Table of band gap, lattice parameter b, formation energy and lattice parameter a for crystals of space group P2/m that contain selenium

The following table covers 8 crystals of space group P2/m that contain selenium. Their band gap, lattice parameter b, formation energy and lattice parameter a are not measured values but results of rev-vdW-DF2 calculations that I carried out with CP2K 2026.2. Whether each of these crystals can actually be made is not shown by such calculations. Some are known only on paper.

```json
[
  {"crystal": "HfPtSe2S2", "band gap (eV)": 0.464, "b (Å)": 3.68, "formation energy (eV/atom)": -0.9752, "a (Å)": 6.006},
  {"crystal": "ZrPtSe2S2", "band gap (eV)": 0.382, "b (Å)": 3.70, "formation energy (eV/atom)": -0.9539, "a (Å)": 6.033},
  {"crystal": "TiPtSe2S2", "band gap (eV)": 0.205, "b (Å)": 3.56, "formation energy (eV/atom)": -0.8392, "a (Å)": 5.870},
  {"crystal": "HfPtSe4", "band gap (eV)": 0.155, "b (Å)": 3.77, "formation energy (eV/atom)": -0.7975, "a (Å)": 6.096},
  {"crystal": "HfPdSe4", "band gap (eV)": 0.000, "b (Å)": 3.77, "formation energy (eV/atom)": -0.7667, "a (Å)": 5.994},
  {"crystal": "TaSnSe4", "band gap (eV)": 0.000, "b (Å)": 3.70, "formation energy (eV/atom)": -0.5370, "a (Å)": 6.033},
  {"crystal": "TaPtSe4", "band gap (eV)": 0.000, "b (Å)": 3.66, "formation energy (eV/atom)": -0.4775, "a (Å)": 5.971},
  {"crystal": "WSnSe4", "band gap (eV)": 0.000, "b (Å)": 3.63, "formation energy (eV/atom)": -0.2616, "a (Å)": 5.869}
]
```

Each step down the group in TiPtSe2S2 0.205 eV, ZrPtSe2S2 0.382 eV, HfPtSe2S2 0.464 eV brings an increase in band gap. A higher formation energy usually goes with a smaller band gap in this table. Averaged over the 3 crystals that contain sulfur, the band gap is 0.350 eV. For the rest of the table, the mean is 0.031 eV.